Films with (010) faces: electron affinity and minimum direct gap

For 9 films with (010) faces I have computed the electron affinity and minimum direct gap with PBEsol, using CP2K. The results are collected in the table below. The atomic positions and cell shapes are those obtained by an earlier relaxation with r2SCAN.

| crystal | crystal structure | film | electron affinity (eV) | minimum direct gap (eV) |
|---|---|---|---|---|
| ZnCd2Hg3Te3S3(010) | Cm | 19.5 Å | 4.971 | 0.1 |
| Na3In2CoO6(010) | C2/m | 4.7 Å | 3.244 | 0.4 |
| YCN(010) | C2/m | 7.4 Å | 2.636 | 0.4 |
| Al2In3As3P2(010) | Cm | 6.2 Å | 4.682 | 0.8 |
| NbVO5(010) | Cm | 5.6 Å | 5.007 | 1.8 |
| AlGa2InP4(010) | Cm | 3.9 Å | 3.980 | 2.1 |
| TaVO5(010) | P2_1/m | 5.6 Å | 4.931 | 2.2 |
| KSeCN(010) | Pbcm | 6.7 Å | 1.911 | 3.8 |
| ZrHfO4(010) | Pc | 15.7 Å | 3.434 | 3.8 |

No crystal in the table exceeds NbVO5(010) in electron affinity (5.007 eV), and none falls below KSeCN(010) (1.911 eV). Between minimum direct gap and electron affinity the table shows no evident connection.